The table lists Fermi velocity, formation energy and density of states near the Fermi level for 8 crystals that contain aluminium, calculated with PBE+D3(BJ) in GPAW.

| crystal | mean Fermi velocity (×10⁵ m/s) | formation energy (eV/atom) | DOS within 0.2 eV of the Fermi level (states/eV per atom) |
|---|---|---|---|
| AlInO2 (P4/mmm) | 3.28 | -1.47 | 0.244 |
| Al3Cu (P-3m1) | 10.02 | -0.03 | 0.337 |
| AlCuAsBr (R3m) | 5.96 | -0.07 | 0.428 |
| AlAuPBr (R3m) | 4.37 | -0.25 | 0.271 |
| AlSn (C2/m) | 9.57 | 0.12 | 0.511 |
| AlSn (CsCl type) | 13.51 | 0.16 | 0.506 |
| Al2BiSb (P4mm) | 4.67 | 0.08 | 0.193 |
| Al2Sn (CdI2 type) | 13.69 | 0.16 | 0.467 |

Sorting by Fermi velocity roughly sorts by formation energy as well, with higher formation energies mostly among crystals of higher Fermi velocity. An exception: Al3Cu has a higher Fermi velocity than AlSn (C2/m) (10.02 ×10⁵ m/s against 9.57 ×10⁵ m/s), yet its formation energy is lower (-0.03 eV/atom against 0.12 eV/atom). Crystals that contain tin (3 in the table) average 0.15 eV/atom in formation energy, while the others average -0.35 eV/atom.